**Calculated change in volume per atom, substitution energy and distance to the site's neighbours of point defects in crystals that contain silicon**

The table below lists the change in volume per atom, substitution energy and distance to the site's neighbours of 14 point defects in crystals that contain silicon, as calculated with PET-OMAD-S in UPET.

| crystal | crystal structure | defect | change in volume (%) | substitution energy (eV) | mean distance to neighbours (Å) |
|---|---|---|---|---|---|
| NiPdSiGe | Pm | Al-doped, cell of 32 atoms | -0.3 | -0.547 | 2.57 |
| Si5Ge7 | C2 | As-doped, cell of 36 atoms | 0.3 | 0.404 | 2.48 |
| Si9GeC2 | Cm | Al-doped, cell of 24 atoms | 0.5 | 0.503 | 1.97 |
| Si3SnC4 | P3m1 | B-doped, −1.5% biaxial strain in the (0001) plane, cell of 32 atoms | 0.6 | 1.702 | 1.94 |
| Si3Ge2SnC2 | P3m1 | B-doped, cell of 32 atoms | 0.6 | -0.973 | 1.99 |
| Mg2Si2AsP3 | C2 | Sb-doped, cell of 64 atoms | 0.7 | 0.741 | 2.63 |
| CoNiSi4 | R-3m | Ga-doped, cell of 24 atoms | 0.8 | 0.296 | 2.37 |
| Si5Ge3 | Pm | Al-doped, cell of 32 atoms | 0.9 | 0.412 | 2.43 |
| Si2Ge2SnC | Cm | Bi-doped, cell of 36 atoms | 0.9 | 0.386 | 2.68 |
| Si5Ge | P-3m1 | Sb-doped, cell of 36 atoms | 1.3 | 0.940 | 2.56 |
| NbReSi | P-62m | As-doped, cell of 27 atoms | 1.4 | 1.378 | 2.57 |
| MoSi2 | I4/mmm | Sb-doped, cell of 27 atoms | 2.6 | 2.206 | 2.69 |
| Si7SnC8 | F-43m | In-doped, cell of 32 atoms | 2.7 | 3.336 | 2.15 |
| WMo3Si4Ge4 | P4mm | Bi-doped, cell of 24 atoms | 4.1 | 3.314 | 2.78 |

The highest substitution energy in this set belongs to In-doped Si7SnC8 (3.336 eV), and the lowest substitution energy belongs to B-doped Si3Ge2SnC2 (-0.973 eV). As a broad tendency, the crystals with a larger change in volume per atom are also the ones with a higher substitution energy, though not in every case. A counterexample appears with Ga-doped CoNiSi4 and Al-doped Si9GeC2: with 0.8 % against 0.5 %, Ga-doped CoNiSi4 has the larger change in volume per atom, and still its substitution energy is lower, at 0.296 eV compared with 0.503 eV. The tendency is broken by Al-doped Si5Ge3 and B-doped Si3SnC4 as well, since Al-doped Si5Ge3 has the larger change in volume per atom (0.9 % against 0.6 %) while its substitution energy, 0.412 eV, is lower than the 1.702 eV of B-doped Si3SnC4.

All defects are treated as neutral, with energies given for atoms exchanged with the pure elements.